**Results of a calculation of density and volume per atom for crystals that contain germanium**

In a series of MACE calculations with MACE-MPA-0, the density and volume per atom were determined for 10 crystals that contain germanium, and the table summarizes the outcome. The mean atomic mass is included for comparison. It follows from the formula and is not an outcome of the calculations.

| crystal | structure | mean atomic mass (u) | density (g/cm³) | volume per atom (Å³) |
|---|---|---|---|---|
| TiGe3N4O2 | P1 | 35.4 | 3.99 | 14.7 |
| Mg2Zn2Ge3SnO12 | R3 | 35.4 | 5.54 | 10.6 |
| SiGeSn2O8 | C2/m | 38.8 | 6.06 | 10.6 |
| ZrSi4Ge4C | R3m | 50.6 | 4.29 | 19.6 |
| SiGe7 | Cm | 67.1 | 4.82 | 23.1 |
| NbGeSnC | P3m1 | 74.1 | 6.64 | 18.5 |
| Ta2VWSi6Ge2 | I4mm | 75.9 | 8.79 | 14.3 |
| Mo3Ge | P6_3/mmc | 90.1 | 10.02 | 14.9 |
| TiTaGe | I4/mmm | 100.5 | 9.64 | 17.3 |
| Ti4Pt4SiGe3 | P-43m | 101.5 | 9.49 | 17.8 |

The mean atomic mass and the density broadly rise together: crystals whose mean atomic mass is higher usually also have a higher density. Not all crystals follow the trend, as ZrSi4Ge4C and Mg2Zn2Ge3SnO12 show. The mean atomic mass is higher for ZrSi4Ge4C (50.6 u versus 35.4 u), but the density of ZrSi4Ge4C, 4.29 g/cm³, is lower than that of Mg2Zn2Ge3SnO12, 5.54 g/cm³. For ZrSi4Ge4C, the mean atomic mass is higher than for Mg2Zn2Ge3SnO12, yet the density is lower. The reason lies in the volume per atom: 19.6 Å³ for ZrSi4Ge4C against 10.6 Å³ for Mg2Zn2Ge3SnO12. Because density is the mean atomic mass divided by this volume, the roomier packing decides the comparison. The 3 crystals that contain oxygen have a mean density of 5.20 g/cm³, while the remaining crystals average 7.67 g/cm³.